# Calculated maximum atomic spin moment and maximum gap near the Fermi level of point defects in crystals that contain oxygen

The table below lists 7 point defects in crystals that contain oxygen with their maximum atomic spin moment and maximum gap near the Fermi level, all calculated with HSE06@PBE in GPAW. These runs start from structures that had already been relaxed with PBEsol.

```
crystal	crystal structure	defect	max. spin moment of an atom (μB)	max. gap near the Fermi level (eV)
Mg2TaMoO6	R3	Mg-on-Ta antisite, cell of 40 atoms	2.237	1.14
GeTe2O6	P2_1/c	8.33% F	0.374	1.98
KAlSiO4	P6_3	Al interstitial, cell of 43 atoms	0.261	2.55
SiO2	C2/c	4.17% N	0.285	3.64
HfO2	P2_1/c	Nb-doped, cell of 24 atoms	0.657	3.75
GeO2	P4_12_12	Al-doped, cell of 24 atoms	0.121	4.58
Si2GeO6	C2	12.5% B	0.151	5.33
```

The Mg-on-Ta antisite in Mg2TaMoO6 sits at the low end with a maximum gap near the Fermi level of 1.14 eV, and Si2GeO6 with 12.5% B at the high end with 5.33 eV. The maximum gap near the Fermi level and the maximum atomic spin moment tend to move in opposite directions in this table. Compare Nb-doped HfO2 with the Al interstitial in KAlSiO4: at 3.75 eV against 2.55 eV, the maximum gap near the Fermi level of Nb-doped HfO2 is larger, while its maximum atomic spin moment of 0.657 μB is larger than the 0.261 μB of the Al interstitial in KAlSiO4.